Results for films that contain silicon: work function and density of states near the Fermi level

Listed below are the work function and density of states near the Fermi level of 8 films that contain silicon, as calculated with BLYP in SIESTA. The atomic positions and cell shapes were relaxed with PBEsol first.

| crystal | crystal structure | film | work function (eV) | DOS within 0.2 eV of the Fermi level (states/eV per atom) |
|---|---|---|---|---|
| CoCuSi4(11-20) | R-3m | 7.7 Å | 4.1 | 0.317 |
| Ni2RuSi6(10-10) | P-3m1 | 10.0 Å | 4.3 | 0.322 |
| NiPdSiGe(100) | Pmn2_1 | 3.4 Å | 4.2 | 0.558 |
| TiPdSi2(010) | P2_1/m | 7.0 Å | 4.0 | 0.590 |
| IrSi2(111) | – | 10 Å, Si at the surface | 4.6 | 0.607 |
| VSi2(0001) | P6_422 | 8.4 Å | 3.6 | 0.624 |
| TaVWSi6(110) | I4mm | 4.5 Å | 3.8 | 0.650 |
| ZrSi(001) | Pnma | 7.9 Å | 3.2 | 0.843 |

The highest density of states near the Fermi level in the table belongs to ZrSi(001), with 0.843 states/eV per atom, and the lowest to CoCuSi4(11-20), with 0.317 states/eV per atom. The density of states near the Fermi level and the work function tend to move in opposite directions: where the density of states near the Fermi level is higher, the work function is usually smaller. This does not hold for IrSi2(111) and CoCuSi4(11-20). The density of states near the Fermi level of IrSi2(111) is higher (0.607 states/eV per atom against 0.317 states/eV per atom), but its work function of 4.6 eV is larger than the 4.1 eV of CoCuSi4(11-20).